For 9 crystals of space group Cm, the table gives Poisson's ratio and mean nearest-neighbour distance. The values come from MACE-MPA-0 calculations run in MACE.

| crystal | Poisson's ratio | mean nearest-neighbour distance (Å) |
|---|---|---|
| Al5Ni2Pt2Ir | 0.3135 | 2.511 |
| KTlAg6Se4 | 0.3616 | 2.771 |
| ZnPb2Se2S | 0.2632 | 2.570 |
| GaSn11 | 0.3963 | 3.020 |
| AlGa2BAs4 | 0.2911 | 2.310 |
| Mg5CdSe4S2 | 0.3415 | 2.525 |
| LuY3Si6N8O6 | 0.2678 | 1.801 |
| VCoNiRuSi8 | 0.3594 | 2.331 |
| Si3Sn3Pb4 | 0.3711 | 2.638 |

On the whole, Poisson's ratio follows mean nearest-neighbour distance: where the mean nearest-neighbour distance is larger, the Poisson's ratio tends to be higher. ZnPb2Se2S and VCoNiRuSi8 go against this: ZnPb2Se2S has the larger mean nearest-neighbour distance of the two (2.570 Å against 2.331 Å), yet its Poisson's ratio is lower, 0.2632 against 0.3594. ZnPb2Se2S and Mg5CdSe4S2 match closely in mean nearest-neighbour distance (2.570 Å, 2.525 Å) and still differ clearly in Poisson's ratio (0.2632, 0.3415). GaSn11 and ZnPb2Se2S mark the two ends of the range in Poisson's ratio, with 0.3963 and 0.2632.